## Formation energy, volume per atom and band gap of crystals of three elements from calculation

For 9 crystals of three elements, the following table gives the formation energy, volume per atom and band gap. These values come from calculations with RPBE, carried out in SIESTA. The mean atomic mass given in the table is not a result of the calculations but follows directly from the chemical formula.

\begin{tabular}{lrrrrr}
\hline
crystal & structure & mean atomic mass (u) & formation energy (eV/atom) & volume per atom (Å³) & band gap (eV) \\
\hline
Pd3Sb2Se2 & C2/m & 102.96 & -0.332 & 22.2 & 0.0 \\
Hf3NbN4 & R-3m & 85.55 & -1.568 & 11.7 & 0.0 \\
Hf2SN2 & P6\_3/mmc & 83.41 & -1.812 & 14.6 & 0.9 \\
HfTiN2 & P4/mmm & 63.59 & -1.750 & 11.0 & 0.0 \\
V2SiGe3 & Amm2 & 57.98 & -0.114 & 14.8 & 0.0 \\
ZrHfO4 & P2\_1 & 55.62 & -3.476 & 12.2 & 3.7 \\
Al3As2P & Cmc2\_1 & 43.63 & -0.557 & 23.2 & 1.9 \\
ZrSi3C4 & R3m & 27.94 & -0.080 & 12.1 & 1.1 \\
Mg3ZnO4 & Cmmm & 25.29 & -2.397 & 10.2 & 3.1 \\
\hline
\end{tabular}

A mean band gap of 0.3 eV is found for the 3 crystals that contain nitrogen, against 1.6 eV for all the rest. A general trend links the two properties, in that a higher mean atomic mass usually comes with a smaller band gap. A counterexample is provided by Hf2SN2, whose mean atomic mass of 83.41 u is higher than the 57.98 u of V2SiGe3, while its band gap (0.9 eV) is nevertheless larger than the 0.0 eV of V2SiGe3.

With RPBE, volumes are usually slightly larger than measured, and this leads to densities that are slightly too low.